## Density of states near the Fermi level and maximum atomic spin moment of crystals that contain cobalt

Here we look at 11 crystals that contain cobalt. Their density of states near the Fermi level and maximum atomic spin moment were calculated with LDA (VWN) in FLEUR MaX-R8.1 and are given in the table. The calculations start from structures that had already been relaxed with PBE.

```
crystal     structure  DOS within 0.2 eV of the Fermi level (states/eV per atom)  max. spin moment of an atom (μB)
CoNiPd          P-6m2                                                        1.4                              1.91
Fe4Co3Ni        Im-3m                                                        1.2                              2.70
LaCoO3           R-3c                                                        0.8                              1.18
TaCo2     cubic Laves                                                        1.6                              0.00
CoNiPd2        P4/mmm                                                        1.6                              1.95
Fe3Co          P4/mmm                                                        0.6                              2.57
FeCo2Pd          P4mm                                                        0.9                              2.77
Fe2CoRh          Cmcm                                                        1.0                              2.91
TiCo4W          F-43m                                                        1.7                              0.20
CoNi2Pt          P2/m                                                        1.4                              1.75
TiMnCo2       Heusler                                                        0.5                              2.96
```

- TiMnCo2 has the largest maximum atomic spin moment here, 2.96 μB, while TaCo2 has the smallest maximum atomic spin moment, 0.00 μB.
- Crystals with a larger maximum atomic spin moment mostly have a lower density of states near the Fermi level.
- The tendency does not hold everywhere. Compare Fe4Co3Ni and LaCoO3: the maximum atomic spin moment is 2.70 μB for Fe4Co3Ni and 1.18 μB for LaCoO3, while the density of states near the Fermi level is 1.2 states/eV per atom for Fe4Co3Ni and 0.8 states/eV per atom for LaCoO3, so the density of states near the Fermi level of Fe4Co3Ni is higher.
- Likewise, Fe2CoRh has a larger maximum atomic spin moment than Fe3Co (2.91 μB and 2.57 μB, respectively), while its density of states near the Fermi level is higher (1.0 states/eV per atom against 0.6 states/eV per atom).
- The maximum atomic spin moment is almost identical for Fe2CoRh and TiMnCo2, 2.91 μB against 2.96 μB, yet their densities of states near the Fermi level differ clearly, 1.0 states/eV per atom against 0.5 states/eV per atom.
- Averaged over the 4 crystals that contain iron, the maximum atomic spin moment is 2.74 μB. For the rest it is 1.42 μB.